Results for crystals with the zinc-blende structure: density and lattice parameter a

The following table presents the density and lattice parameter a of 7 crystals with the zinc-blende structure, as calculated with LAK using VASP 6.6.1. The mean atomic mass requires no calculation of the crystal, since it is fixed by the chemical formula.

```
crystal  mean atomic mass (u)  density (g/cm³)  a (Å)
BN                         12              3.5   3.63
ZnS                        49              4.0   5.46
TiSe                       63              4.3   5.81
ZnSe                       72              5.0   5.75
BAs                        43              5.1   4.83
GaSb                       96              5.2   6.26
CdTe                      120              5.3   6.70
```

The largest lattice parameter a in the table belongs to CdTe, with 6.70 Å. The smallest lattice parameter a is that of BN, with 3.63 Å. A higher mean atomic mass is, for the most part, accompanied by a larger lattice parameter a. A counterexample is provided by ZnSe and TiSe. With a mean atomic mass of 72 u, ZnSe exceeds the 63 u of TiSe in this respect, yet its lattice parameter a is smaller: 5.75 Å, as opposed to 5.81 Å for TiSe.